We calculated the gap between filled and empty levels and maximum atomic spin moment of 6 point defects in crystals that contain iron with r2SCAN in VASP. The table reports the results.

| crystal | crystal structure | defect | gap between filled and empty levels (eV) | max. spin moment of an atom (μB) |
|---|---|---|---|---|
| FeSbO4 | I-4m2 | Sb vacancy, cell of 35 atoms | 0.26 | 4.014 |
| FePS | P2_1/c | 12.5% Si | 0.25 | 1.150 |
| NbFeSb | half-Heusler | Ti-doped, cell of 24 atoms | 0.00 | 0.316 |
| TaFePb2O6 | Fm-3m | Fe-on-Ta antisite, cell of 40 atoms | 0.25 | 4.159 |
| Al2Fe | I4/mmm | 20% Ag | 0.00 | 1.041 |
| FeBO3 | R-3c | B-on-Fe antisite, cell of 40 atoms | 1.61 | 4.118 |

Where the gap between filled and empty levels is larger, the maximum atomic spin moment is usually larger too. Compare the Sb vacancy in FeSbO4 with the Fe-on-Ta antisite in TaFePb2O6. The gap between filled and empty levels is 0.26 eV for the Sb vacancy in FeSbO4 and 0.25 eV for the Fe-on-Ta antisite in TaFePb2O6. The maximum atomic spin moment, however, is 4.014 μB for the Sb vacancy in FeSbO4 and 4.159 μB for the Fe-on-Ta antisite in TaFePb2O6, so it is smaller for the Sb vacancy in FeSbO4. The 3 crystals that contain oxygen have a mean gap between filled and empty levels of 0.71 eV. The others average 0.08 eV.